# Phosphorus-doped crystals that contain oxygen, calculated maximum atomic spin moment, gap between filled and empty levels and distance to the site's neighbours

The following maximum atomic spin moment, gap between filled and empty levels and distance to the site's neighbours of 10 phosphorus-doped crystals that contain oxygen come from calculations I ran in the unnamed plane-wave code with PBE.

| crystal | crystal structure | defect | max. spin moment of an atom (μB) | gap between filled and empty levels (eV) | mean distance to neighbours (Å) |
|---|---|---|---|---|---|
| TaNbO5 | P2_1/m | P-doped, cell of 28 atoms | 0.4 | 0.8 | 2.370 |
| MgZnO2 | P3m1 | P-doped, cell of 36 atoms | 0.3 | 0.0 | 2.365 |
| Na2MgC2O6 | R-3 | P-doped, cell of 44 atoms | 0.2 | 1.3 | 1.772 |
| BaSr2MgGe2O8 | P-3m1 | P-doped, cell of 28 atoms | 0.3 | 0.0 | 2.195 |
| La2O3 | P-3m1 | P-doped, cell of 30 atoms | 0.4 | 0.0 | 2.779 |
| SrAg4PbO4 | C2 | P-doped, cell of 30 atoms | 0.2 | 0.2 | 2.319 |
| V2Cd2O7 | C2/m | P-doped, cell of 33 atoms | 0.3 | 0.3 | 2.253 |
| Ga3InO6 | Cm | P-doped, cell of 30 atoms | 0.3 | 0.7 | 2.317 |
| ScAlO3 | R32 | P-doped, cell of 40 atoms | 0.3 | 0.7 | 2.346 |
| TiO2 | P4_2/mnm | P-doped, cell of 24 atoms | 0.4 | 0.6 | 2.426 |

I see a general tendency for maximum atomic spin moment and distance to the site's neighbours to increase together. P-doped BaSr2MgGe2O8 goes against this. Its maximum atomic spin moment is larger than that of P-doped SrAg4PbO4 (0.3 μB against 0.2 μB), yet its distance to the site's neighbours is smaller (2.195 Å against 2.319 Å). P-doped La2O3 has the largest distance to the site's neighbours in the table, at 2.779 Å, and P-doped Na2MgC2O6 the smallest, at 1.772 Å. Taking only the 3 crystals that contain magnesium, the mean distance to the site's neighbours is 2.111 Å, compared with 2.401 Å for all other entries.